## Longitudinal speed of sound, shear modulus and Poisson's ratio of crystals that contain titanium

Calculated values of longitudinal speed of sound, shear modulus and Poisson's ratio for 12 crystals that contain titanium follow. Method: rigid-ion Morse, program: LAMMPS.

```
crystal	longitudinal speed of sound (km/s)	shear modulus (GPa)	Poisson's ratio
TiSiO4 (P2)	4.5	23.6	0.0507
TiSiSnO6 (P1)	5.4	34.0	0.2582
Sr3TiSnO7 (I4mm)	6.3	67.8	0.2759
Ti2Mn3NiO8 (R-3m)	7.1	67.8	0.2930
Ti2CoNiO6 (R3)	7.4	77.6	0.2975
Sr2ZrTiO6 (P4/m)	7.5	95.8	0.2525
Mg2TiSiO6 (Cm)	7.9	63.3	0.2803
Ti2Sn3O10 (P-42_1m)	8.0	122.3	0.2613
Ca2ZrTiO6 (P4mm)	8.0	82.5	0.2724
ZrTiAl4O10 (Amm2)	8.8	80.3	0.3239
TiO2 (Pa-3)	9.2	106.1	0.3065
TiSiO4 (Pmmm)	10.3	128.3	0.2915
```

As a rule, the entries with higher longitudinal speeds of sound also show higher shear moduli. The trend breaks for Mg2TiSiO6 and Ti2CoNiO6. Although the longitudinal speed of sound of Mg2TiSiO6 is higher, at 7.9 km/s against 7.4 km/s, its shear modulus of 63.3 GPa is lower than the 77.6 GPa of Ti2CoNiO6.

ZrTiAl4O10 and Sr2ZrTiO6 also go against the tendency. The longitudinal speed of sound of ZrTiAl4O10 is higher, 8.8 km/s compared with 7.5 km/s, while the shear modulus of ZrTiAl4O10 is lower, 80.3 GPa compared with 95.8 GPa for Sr2ZrTiO6. Mg2TiSiO6: longitudinal speed of sound 7.9 km/s, shear modulus 63.3 GPa. Ti2Sn3O10: longitudinal speed of sound 8.0 km/s, shear modulus 122.3 GPa. Close in longitudinal speed of sound, far apart in shear modulus.